Listed below are 11 films that contain bismuth together with their band gap and ionisation energy, as calculated in VASP 6.6.1 at the PBE level.

| crystal | crystal structure | film | band gap (eV) | ionisation energy (eV) |
|---|---|---|---|---|
| LaAl2BiO6(100) | I-42m | 10.7 Å | 2.60 | 6.1 |
| NaBiS2(100) | Fdd2 | 4.1 Å | 2.16 | 4.9 |
| NaBiSeS(100) | Pmn2_1 | 6.3 Å | 1.14 | 4.5 |
| BiSbO4(010) | Cmmm | 11.2 Å | 0.83 | 6.0 |
| Al4Bi2SbP(11-20) | P3m1 | 10.8 Å | 0.80 | 4.6 |
| ZnBi(010) | Pbca | 4.1 Å | 0.78 | 4.3 |
| ZnHgBiBr(11-20) | P3m1 | 9.4 Å | 0.49 | 4.6 |
| BaLiBi(10-10) | P-62m | 14.5 Å | 0.45 | 2.6 |
| Bi2SbAs(11-20) | – | 9 Å, As at the surface | 0.24 | 4.5 |
| In6BiSb2AsP2(100) | – | 9 Å, Bi at the surface | 0.24 | 4.2 |
| CePdBi(110) | half-Heusler | 4.9 Å | 0.20 | 3.2 |

There is a tendency, rather than a strict rule, for a higher ionisation energy to accompany a larger band gap. Compare Al4Bi2SbP(11-20) with NaBiSeS(100). The ionisation energy is 4.6 eV for Al4Bi2SbP(11-20) and 4.5 eV for NaBiSeS(100), so Al4Bi2SbP(11-20) has the higher ionisation energy, but its band gap is smaller: 0.80 eV against 1.14 eV. Compare LaAl2BiO6(100) and BiSbO4(010): their ionisation energies are almost equal, at 6.1 eV and 6.0 eV, whereas their band gaps differ markedly, at 2.60 eV and 0.83 eV.